**Results for crystals that contain germanium: c-axis product of resistivity and mean free path, c-axis Drude plasma energy and volume per atom**

The table below lists the c-axis product of resistivity and mean free path, c-axis Drude plasma energy and volume per atom of 20 crystals that contain germanium, calculated with r2SCAN in the unnamed plane-wave code.

```
crystal     structure  c-axis product of resistivity and mean free path (×10⁻¹⁶ Ω m²)  c-axis Drude plasma energy (eV)  volume per atom (Å³)
TiTaGe         I4/mmm                                                           15.26                             3.78                  17.0
TaVGe          P4/nmm                                                           14.10                             3.94                  15.2
LiZnGe         P6_3mc                                                            6.31                             8.88                  16.2
NiGe           P6/mmm                                                            6.89                             6.60                  13.9
HfNiGe         P6_3mc                                                           72.41                             1.21                  15.5
LiAuGe       P6_3/mmc                                                            9.54                             7.89                  16.6
NbWGe4         P4/mmm                                                           43.97                             2.62                  15.6
NbGeSb         P4/nmm                                                           58.34                             2.07                  19.1
ZrNiGe         P6_3mc                                                           60.49                             1.10                  15.9
MoGe          WC type                                                           13.68                             4.26                  15.8
NbNiGe         P6_3mc                                                            8.98                             4.31                  14.5
TiIrRuGe         P4mm                                                           37.58                             2.27                  14.4
TiMoGe           P3m1                                                           21.11                             3.46                  16.5
WGeC2            P3m1                                                           21.87                             4.13                  12.5
Pt2Ge          I4/mmm                                                            6.86                             9.08                  16.6
Ni2Pd2SiGe       P4mm                                                           30.03                             3.41                  13.0
RuMoGe          P-6m2                                                           16.17                             4.60                  14.5
VIrRuGe          P4mm                                                            8.33                             5.87                  13.7
TiGe         P6_3/mmc                                                           32.16                             2.55                  21.4
SrAg2Ge2       I4/mmm                                                           12.65                             6.03                  21.5
```

The largest c-axis product of resistivity and mean free path in the table belongs to HfNiGe and the smallest c-axis product of resistivity and mean free path to LiZnGe. If you compare the c-axis Drude plasma energy and the c-axis product of resistivity and mean free path column, you will see that a higher c-axis Drude plasma energy mostly goes with a smaller c-axis product of resistivity and mean free path.

One exception is LiAuGe, whose c-axis Drude plasma energy of 7.89 eV is higher than the 5.87 eV of VIrRuGe, whilst its c-axis product of resistivity and mean free path, 9.54 ×10⁻¹⁶ Ω m², is larger than 8.33 ×10⁻¹⁶ Ω m². The tendency is broken once more by WGeC2 and TiTaGe. Although the c-axis Drude plasma energy of WGeC2 is higher (4.13 eV against 3.78 eV), the c-axis product of resistivity and mean free path of WGeC2 is larger, with 21.87 ×10⁻¹⁶ Ω m² against 15.26 ×10⁻¹⁶ Ω m².